# Minimum direct gaps of crystals that contain nitrogen

This page collects calculated minimum direct gaps for 7 crystals that contain nitrogen. The calculations used r2SCAN in VASP 6.6.1. The geometries come from an earlier relaxation with r2SCAN+rVV10. Mean atomic masses were not calculated. They were taken from the formulas.

```json
[
  {"crystal": "BN (R3m)", "minimum direct gap (eV)": 5.404, "mean atomic mass (u)": 12.4},
  {"crystal": "B2PN (Amm2)", "minimum direct gap (eV)": 1.196, "mean atomic mass (u)": 16.7},
  {"crystal": "ScBN2 (Pmm2)", "minimum direct gap (eV)": 1.132, "mean atomic mass (u)": 20.9},
  {"crystal": "AlB5P2N4 (P3m1)", "minimum direct gap (eV)": 0.694, "mean atomic mass (u)": 16.6},
  {"crystal": "Al2PN (Amm2)", "minimum direct gap (eV)": 0.671, "mean atomic mass (u)": 24.7},
  {"crystal": "GaIn2N3 (Cmcm)", "minimum direct gap (eV)": 0.616, "mean atomic mass (u)": 56.9},
  {"crystal": "InBN2 (C2/m)", "minimum direct gap (eV)": 0.467, "mean atomic mass (u)": 38.4}
]
```

In this table, the mean atomic mass tends to drop as the minimum direct gap rises. The tendency does not hold for B2PN compared with AlB5P2N4. B2PN has the larger minimum direct gap, 1.196 eV against 0.694 eV. Its mean atomic mass of 16.7 u is still higher than the 16.6 u of AlB5P2N4. Of all entries, BN has the largest minimum direct gap, 5.404 eV. InBN2 has the smallest one, 0.467 eV.